## Table of density and density of states near the Fermi level, crystals that contain tungsten

The table lists 10 crystals that contain tungsten with their density and density of states near the Fermi level, calculated with LDA in VASP.

```
crystal,structure,density (g/cm³),DOS within 0.2 eV of the Fermi level (states/eV per atom)
ReWS4,P-6m2,8.17,0.5
NaWO2,R-3m,9.91,0.2
Nb5WMo4,P4/mmm,10.67,0.6
NbCo6W,P-6m2,11.81,1.0
ZrWN,Cm,12.01,0.3
TaWMo4,Cmmm,13.40,0.5
Ru2WMo,P4/mmm,14.09,1.0
HfWB2,Amm2,14.42,0.2
Ir3Ru3W2,P-6m2,18.61,0.5
TaW2,Fmmm,19.08,0.4
```

The highest density in the table is found for TaW2 (19.08 g/cm³), the lowest for ReWS4 (8.17 g/cm³). No tendency linking the density to the density of states near the Fermi level can be made out from these values.